# Table of net spin moment per atom and density of states near the Fermi level for sheets that contain tellurium

Using VASP, the net spin moment per atom and density of states near the Fermi level of 11 sheets that contain tellurium were calculated with PBE+D3(BJ). The results are tabulated below.

| crystal | form | net moment per atom (μB) | DOS within 0.2 eV of the Fermi level (states/eV per atom) |
|---|---|---|---|
| Ce2TeI2 | turned 180°, I over I | 0.468 | 2.60 |
| VTe2 | 4 layers | 0.220 | 0.67 |
| Fe2TeSe | 3 layers | 0.928 | 0.65 |
| VMn2SbTe5 | 2 layers | 1.270 | 0.64 |
| V4Te6SeS | single layer | 0.172 | 0.64 |
| FeTe | 2 layers | 1.024 | 0.60 |
| Mn4TeSe3 | single layer | 0.704 | 0.51 |
| VAlTe2Se2 | 2 layers | 0.142 | 0.48 |
| VPtTe2Se2 | single layer | 0.144 | 0.48 |
| NbFeTe3 | 2 layers | 0.381 | 0.42 |
| MnInBiTe4 | single layer | 0.707 | 0.26 |

VMn2SbTe5 shows the largest net spin moment per atom of the table and VAlTe2Se2 the smallest. The density of states near the Fermi level and the net spin moment per atom do not appear to be related in any clear way here. The 3 crystals that contain manganese have a mean net spin moment per atom of 0.894 μB, against 0.435 μB for the remaining crystals.